Listed are 10 crystals that contain arsenic with their longitudinal speed of sound and mean nearest-neighbour distance, as calculated in MACE 0.3.16 with MACE-MPA-0. The mean atomic mass was derived from the formula alone.

```
crystal      structure  mean atomic mass (u)  longitudinal speed of sound (km/s)  mean nearest-neighbour distance (Å)
In6Sb2As2PN         P1                 93.94                               3.873                                 2.48
Sc2ZrAs2SeS       Pmmm                 63.14                               5.430                                 2.65
Eu3Zn6As5P        P31m                 83.58                               4.006                                 2.62
Mg2SiGeAs4         I-4                 56.13                               4.900                                 2.46
In5As2P3         I-4m2                 81.69                               4.450                                 2.61
ZnBePb2As4       I-42m                 98.56                               3.638                                 2.43
AlGa2As2P           Pm                 57.87                               5.490                                 2.42
VMoGe3As            Cm                 73.28                               5.536                                 2.66
In5As4N            R3m                 88.78                               3.935                                 2.52
GaIn3As4         Pm-3m                 89.23                               3.954                                 2.82
```

Of the crystals listed, VMoGe3As had the highest longitudinal speed of sound, 5.536 km/s, and ZnBePb2As4 the lowest longitudinal speed of sound, 3.638 km/s. On the whole, a higher longitudinal speed of sound went with a lower mean atomic mass in this table. The comparison of VMoGe3As with Mg2SiGeAs4 ran the other way. With 5.536 km/s against 4.900 km/s, VMoGe3As had the higher longitudinal speed of sound, yet its mean atomic mass of 73.28 u was higher than the 56.13 u of Mg2SiGeAs4.

The calculations did not settle whether all of these crystals can be made, and some have never been made.